## Computed values for films with (100) faces: surface energy and mean nearest-neighbour distance

Calculations with PET-OMAD-S+D3(BJ) in UPET gave the surface energy and mean nearest-neighbour distance of 14 films with (100) faces. The table below shows the results.

| crystal | crystal structure | film | surface energy (J/m²) | mean nearest-neighbour distance (Å) |
|---|---|---|---|---|
| SnSiO4(100) | Pmn2_1 | 7.4 Å | 1.977 | 1.8178 |
| AlGaO3(100) | C2/m | 5.8 Å | 1.026 | 1.8357 |
| ScGaN2(100) | Pmn2_1 | 5.0 Å | 1.964 | 1.9226 |
| Sr2HfTiO6(100) | I4/m | 8.4 Å | 1.633 | 2.0297 |
| Sc3Ga2N5(100) | C2/m | 18.0 Å | 3.332 | 2.0778 |
| Ag3PS4(100) | Pmn2_1 | 11.3 Å | 0.684 | 2.1972 |
| Al2GaP3(100) | Imm2 | 3.9 Å | 1.065 | 2.2886 |
| AlGa2P3(100) | I-4m2 | 7.7 Å | 1.219 | 2.3200 |
| AlInP2(100) | Pmn2_1 | 6.0 Å | 1.054 | 2.3743 |
| GaIn2AsP2(100) | Imm2 | 8.2 Å | 0.910 | 2.4456 |
| Al3In2As5(100) | Imm2 | 6.2 Å | 0.952 | 2.4757 |
| AlGa2Sb3(100) | I-4m2 | 6.6 Å | 0.806 | 2.6288 |
| Sc2GeTe2Se2(100) | Imm2 | 8.4 Å | 0.620 | 2.6446 |
| ZnCdHgTe3(100) | Imm2 | 4.5 Å | 0.420 | 2.6561 |

Among these crystals, the mean nearest-neighbour distance is largest for ZnCdHgTe3(100) and smallest for SnSiO4(100). The values are 2.6561 Å and 1.8178 Å. The table shows a tendency. The higher the surface energy, the smaller the mean nearest-neighbour distance, in most cases. The tendency does not hold for Sc3Ga2N5(100) and AlGaO3(100). The surface energy of Sc3Ga2N5(100) is higher: 3.332 J/m² against 1.026 J/m². But its mean nearest-neighbour distance is larger: 2.0778 Å against 1.8357 Å. The surface energy of AlInP2(100), 1.054 J/m², is higher than the 0.684 J/m² of Ag3PS4(100). Even so, the mean nearest-neighbour distance of AlInP2(100) is larger, at 2.3743 Å compared with 2.1972 Å for Ag3PS4(100). This is also an exception.